Computed band gap, mean nearest-neighbour distance and formation energy across crystals of space group P-3m1

So far, 8 crystals of space group P-3m1 have been calculated with AM05 in SIESTA 5.4.2, and their band gap, mean nearest-neighbour distance and formation energy are listed in the table. Mean atomic masses were taken from the formulas, not from the calculations.

| crystal | band gap (eV) | mean atomic mass (u) | mean nearest-neighbour distance (Å) | formation energy (eV/atom) |
|---|---|---|---|---|
| Cr2MoO9 | 0.0 | 29 | 1.805 | -1.489 |
| Mg4ZnSnO6 | 0.7 | 31 | 2.162 | -2.147 |
| BaSr2Hf3O9 | 3.6 | 66 | 2.221 | -3.540 |
| Mg2ZnTe3 | 0.0 | 83 | 2.900 | -0.564 |
| Pb3SeS2 | 0.4 | 127 | 2.999 | -0.585 |
| AlGaCu2O4 | 1.3 | 36 | 1.881 | -1.711 |
| LiCu4S4 | 0.0 | 43 | 2.266 | -0.383 |
| W2MoS9 | 0.0 | 63 | 2.316 | -0.023 |

- Averaged over the 4 crystals that contain oxygen, the band gap is 1.4 eV, compared with 0.1 eV for all others.
- With some exceptions, the crystals whose formation energy is higher show a smaller band gap.
- The trend does not hold for Pb3SeS2 and Cr2MoO9. Although Pb3SeS2 has the higher formation energy (-0.585 eV/atom against -1.489 eV/atom), its band gap is larger: 0.4 eV against 0.0 eV.